Crystals that contain titanium: mean nearest-neighbour distance, density and formation energy

This entry collects the mean nearest-neighbour distance, density and formation energy of 9 crystals that contain titanium. The values are results of PBE calculations performed with GPAW 26.7.0. It should be understood that the mean atomic mass follows from the formula and is not a calculated result.

<table>
<tr><th>crystal</th><th>structure</th><th>mean atomic mass (u)</th><th>mean nearest-neighbour distance (Å)</th><th>density (g/cm³)</th><th>formation energy (eV/atom)</th></tr>
<tr><td>BaSrHfTiO6</td><td>I-4</td><td>54.7</td><td>2.161</td><td>6.683</td><td>-3.188</td></tr>
<tr><td>ZrTiO4</td><td>P2_1/m</td><td>33.8</td><td>1.980</td><td>5.059</td><td>-3.171</td></tr>
<tr><td>TiO2</td><td>P6_222</td><td>26.6</td><td>1.822</td><td>2.191</td><td>-2.987</td></tr>
<tr><td>ZrHfTiVO8</td><td>Cmm2</td><td>41.4</td><td>1.930</td><td>5.830</td><td>-2.971</td></tr>
<tr><td>HfTi2GeO8</td><td>P422</td><td>39.6</td><td>1.934</td><td>6.469</td><td>-2.517</td></tr>
<tr><td>TiTaC2</td><td>R-3m</td><td>63.2</td><td>2.201</td><td>9.774</td><td>-0.824</td></tr>
<tr><td>TiPd</td><td>Pmma</td><td>77.1</td><td>2.741</td><td>8.139</td><td>-0.536</td></tr>
<tr><td>TiNbGe4</td><td>Amm2</td><td>71.9</td><td>2.652</td><td>7.171</td><td>-0.303</td></tr>
<tr><td>TiAs</td><td>zinc blende</td><td>61.4</td><td>2.495</td><td>4.263</td><td>-0.286</td></tr>
</table>

In general, a higher mean atomic mass is accompanied by a higher formation energy, though the relation is not strict. Compare BaSrHfTiO6 and TiO2: the mean atomic mass is higher for BaSrHfTiO6 (54.7 u against 26.6 u), whereas the formation energy of BaSrHfTiO6 is lower (-3.188 eV/atom against -2.987 eV/atom). This does not follow the tendency. The highest formation energy in the table belongs to TiAs (-0.286 eV/atom). The lowest is that of BaSrHfTiO6 (-3.188 eV/atom). Of the crystals listed, 5 contain oxygen. Their mean formation energy is -2.967 eV/atom, compared with -0.487 eV/atom for the others.